### Calculated band gap, density and volume per atom for a set of crystals of space group Imm2 that contain oxygen

The table below lists the band gap, density and volume per atom of 13 crystals of space group Imm2 that contain oxygen, calculated with PBEsol in GPAW. The mean atomic mass column needs no calculation, since it is fixed by the formula of each crystal. It is worth remembering that PBEsol usually gives band gaps smaller than those measured.

```
crystal       band gap (eV)  density (g/cm³)  mean atomic mass (u)  volume per atom (Å³)
Mg2CdWO6                1.8              4.9                 44.09                 14.86
SrZrFe2O6               0.0              5.9                 38.65                 10.81
Mg2Zn3O5                1.4              4.6                 32.47                 11.85
Ba3SrNi4O8              0.3              6.0                 53.90                 15.03
HfAl2Cu2SnO8            0.0              6.5                 43.30                 11.09
Ti3SnO4                 0.0              6.0                 40.79                 11.31
Ti2SiSnO8               1.6              5.0                 30.88                 10.18
SnSiO4                  2.8              2.8                 35.13                 20.90
BaCaSn2O6               1.8              6.4                 51.08                 13.33
CaSc2TiO6               2.8              3.8                 27.39                 11.98
BaSrZr2O6               3.5              5.9                 50.34                 14.14
SrSc2TiO6               2.8              4.4                 32.14                 12.19
BaSc2TiO6               2.7              4.9                 37.11                 12.58
```

On the whole, the higher the mean atomic mass, the higher the density. Mg2CdWO6 goes against the trend when set beside SrZrFe2O6. Its mean atomic mass is higher, 44.09 u against 38.65 u, while its density is lower, 4.9 g/cm³ against 5.9 g/cm³. Although its atoms are heavier, Mg2CdWO6 is the less dense of the two because they take up more room, 14.86 Å³ per atom against 10.81 Å³ for SrZrFe2O6. Likewise, SnSiO4 has a higher mean atomic mass than Ti2SiSnO8 (35.13 u and 30.88 u), and yet the density is lower for SnSiO4, with 2.8 g/cm³ as opposed to 5.0 g/cm³ for Ti2SiSnO8. One might expect SnSiO4 to be denser than Ti2SiSnO8, since its atoms are heavier. They also take up more room, however (20.90 Å³ per atom against 10.18 Å³), and this outweighs the extra mass. Mg2CdWO6 and HfAl2Cu2SnO8 have nearly the same mean atomic mass (44.09 u and 43.30 u), but their density differs clearly: 4.9 g/cm³ against 6.5 g/cm³. The density ranges from 2.8 g/cm³ for SnSiO4 to 6.5 g/cm³ for HfAl2Cu2SnO8. Down the group, the density rises at each step: CaSc2TiO6 3.8 g/cm³, SrSc2TiO6 4.4 g/cm³, BaSc2TiO6 4.9 g/cm³.